Calculated distance to the site's neighbours, density of states near the Fermi level, substitution energy and change in volume per atom of point defects in crystals that contain titanium

Please find below the distance to the site's neighbours, density of states near the Fermi level, substitution energy and change in volume per atom of 13 point defects in crystals that contain titanium, which I calculated with HSE06 in the unnamed plane-wave code.

```
crystal  crystal structure                      defect  mean distance to neighbours (Å)  DOS within 0.4 eV of the Fermi level (states/eV per atom)  substitution energy (eV)  change in volume (%)
Ti2Cu               I4/mmm  Zr-doped, cell of 27 atoms                           2.8757                                                       0.39                       0.3                  1.60
TiTaAl2             P4/mmm  Zn-doped, cell of 32 atoms                           2.8505                                                       0.44                       0.6                 -0.15
Ti2GaN            P6_3/mmc  Ge-doped, cell of 32 atoms                           2.8633                                                       0.32                       0.0                 -0.30
TiCo2          cubic Laves  Pt-doped, cell of 24 atoms                           2.4426                                                       0.89                      -1.4                  2.79
Ti                     hcp  Ir-doped, cell of 36 atoms                           2.8605                                                       0.75                      -1.1                 -0.94
Ti5Si3            P6_3/mcm  Nb-doped, cell of 48 atoms                           2.6182                                                       0.41                       0.1                  0.34
Ti2Rh               I4/mmm  Mn-doped, cell of 27 atoms                           2.9034                                                       0.38                       0.9                  0.16
TiSe             NiAs type  Zr-doped, cell of 36 atoms                           2.6477                                                       0.41                      -0.3                  1.15
TiAg                P4/nmm  Cu-doped, cell of 32 atoms                           2.8887                                                       0.32                       0.1                 -0.90
TiAlCu2            Heusler  Ga-doped, cell of 32 atoms                           2.6099                                                       0.33                       0.2                 -0.08
Ti3In             P6_3/mmc  Pb-doped, cell of 24 atoms                           2.9521                                                       0.61                       0.2                  0.34
Ti5Se4                I4/m  Cl-doped, cell of 27 atoms                           2.5646                                                       0.51                       0.9                 -0.80
Ti2Pd               I4/mmm  Ag-doped, cell of 27 atoms                           2.7823                                                       0.51                       1.7                  1.02
```

As far as this table shows, the distance to the site's neighbours gives no clear indication of the substitution energy. Zn-doped TiTaAl2 and Ir-doped Ti have nearly the same distance to the site's neighbours (2.8505 Å and 2.8605 Å) but clearly different values of substitution energy (0.6 eV and -1.1 eV). In the table, Ag-doped Ti2Pd has the highest substitution energy and Pt-doped TiCo2 the lowest substitution energy, with values of 1.7 eV and -1.4 eV respectively.

All defects considered here are neutral. Their energies are given for atoms exchanged with the pure elements.